I used the unnamed code with r2SCAN to calculate the distance to the site's neighbours, substitution energy and change in volume per atom of the 6 magnesium-doped crystals that contain carbon in this table.

| crystal | crystal structure | defect | mean distance to neighbours (Å) | substitution energy (eV) | change in volume (%) |
|---|---|---|---|---|---|
| Sc2C | CdI2 type | Mg-doped, cell of 27 atoms | 2.34 | 0.98 | -0.4 |
| LiC | Immm | Mg-doped, −1% biaxial strain in the (001) plane, cell of 64 atoms | 2.34 | 1.23 | 0.6 |
| SiC | P6_3mc | Mg-doped, cell of 48 atoms | 2.10 | 4.20 | 1.4 |
| Ti4Mo4C5 | Cm | Mg-doped, cell of 26 atoms | 2.28 | 1.80 | 0.8 |
| Si9C | I-4m2 | Mg-doped, cell of 50 atoms | 2.49 | -0.08 | -0.1 |
| Ti2InC | P6_3/mmc | Mg-doped, cell of 32 atoms | 3.09 | 0.81 | 0.2 |

On the whole, the substitution energy is higher where the change in volume per atom is larger. An exception is Mg-doped Si9C: its change in volume per atom is larger than that of Mg-doped Sc2C (-0.1 % against -0.4 %), yet its substitution energy is lower (-0.08 eV against 0.98 eV). I get the largest change in volume per atom for Mg-doped SiC, at 1.4 %, and the smallest change in volume per atom for Mg-doped Sc2C, at -0.4 %. The defects are neutral, and their energies are for atoms exchanged with the pure elements.